Computed mean nearest-neighbour distance, shear modulus and longitudinal speed of sound of crystals that contain scandium

Below are 14 crystals that contain scandium. Their mean nearest-neighbour distance, shear modulus and longitudinal speed of sound come from PBEsol calculations carried out in the unnamed plane-wave code. The formula alone fixes the mean atomic mass, so this column is not a calculated result.

<table>
<tr><th>crystal</th><th>mean nearest-neighbour distance (Å)</th><th>shear modulus (GPa)</th><th>mean atomic mass (u)</th><th>longitudinal speed of sound (km/s)</th></tr>
<tr><td>ScAl3Ga2N6 (Cm)</td><td>1.919</td><td>86</td><td>29.12</td><td>8.38</td></tr>
<tr><td>ScWO4 (Cmmm)</td><td>1.969</td><td>88</td><td>48.80</td><td>6.86</td></tr>
<tr><td>Sr2ScRuO6 (Fm-3m)</td><td>2.115</td><td>89</td><td>41.73</td><td>7.14</td></tr>
<tr><td>Sc3AlN4 (P4/mmm)</td><td>2.118</td><td>167</td><td>27.23</td><td>10.12</td></tr>
<tr><td>Sc2AlN3 (Immm)</td><td>2.125</td><td>160</td><td>26.49</td><td>10.08</td></tr>
<tr><td>ScTiN2 (P4/mmm)</td><td>2.158</td><td>191</td><td>30.21</td><td>10.13</td></tr>
<tr><td>Sc3Ga2InN6 (C2/m)</td><td>2.168</td><td>107</td><td>39.43</td><td>7.62</td></tr>
<tr><td>YSc4N5 (R-3m)</td><td>2.264</td><td>153</td><td>33.88</td><td>9.20</td></tr>
<tr><td>NaScNCl (R3m)</td><td>2.375</td><td>45</td><td>29.35</td><td>6.51</td></tr>
<tr><td>Sc2Zn4FeGe2 (I4/mmm)</td><td>2.571</td><td>50</td><td>61.39</td><td>5.11</td></tr>
<tr><td>ScPdSi (P-62m)</td><td>2.588</td><td>73</td><td>59.82</td><td>6.24</td></tr>
<tr><td>Sc6As2S (C2/m)</td><td>2.608</td><td>52</td><td>50.18</td><td>6.06</td></tr>
<tr><td>ScCo (CsCl type)</td><td>2.659</td><td>59</td><td>51.94</td><td>5.96</td></tr>
<tr><td>Y3Sc2InSb6 (P3m1)</td><td>2.973</td><td>28</td><td>100.17</td><td>4.09</td></tr>
</table>

The highest longitudinal speed of sound belongs to ScTiN2, at 10.13 km/s. The lowest belongs to Y3Sc2InSb6, at 4.09 km/s. Comparing any two crystals, the one with the higher longitudinal speed of sound usually has the higher shear modulus too.

The tendency does not hold for NaScNCl and ScCo. Although NaScNCl has the higher longitudinal speed of sound, 6.51 km/s compared with 5.96 km/s, its shear modulus of 45 GPa is lower than the 59 GPa of ScCo. Averaged over the 7 crystals that contain nitrogen, the longitudinal speed of sound is 8.86 km/s. For the remaining crystals the mean is 5.92 km/s.